VASP calculations at the PBE level gave the lattice parameter b, lattice parameter c and band gap of the 8 crystals of space group F222 that contain oxygen listed here. Unlike the other columns, the mean atomic mass follows directly from the formula.

```
crystal,b (Å),c (Å),band gap (eV),mean atomic mass (u)
Na4SeSO8,10.1575,12.6266,3.524,23.64
SiGeO4,9.8126,15.2367,3.936,27.45
TiSiO4,10.2261,15.8912,3.658,23.32
SnSiO4,10.1674,16.2115,2.511,35.13
HfSiO4,10.6959,16.5847,4.811,45.10
ZrSiO4,10.7645,16.7272,4.842,30.55
VAlCu4O6,9.6568,17.1844,0.000,35.68
VAlAg4O6,8.2233,18.4643,0.211,50.45
```

The band gap ranges from 0.000 eV for VAlCu4O6 to 4.842 eV for ZrSiO4. Where the band gap is larger, the lattice parameter b is mostly larger as well. SiGeO4 runs against this: its band gap is larger than that of SnSiO4 (3.936 eV against 2.511 eV), but its lattice parameter b is smaller (9.8126 Å against 10.1674 Å). Moving one element down its group gives TiSiO4 3.658 eV, ZrSiO4 4.842 eV, HfSiO4 4.811 eV. The band gap changes direction along the way. Mean band gap: 3.952 eV for the 5 crystals that contain silicon, 1.245 eV for the rest.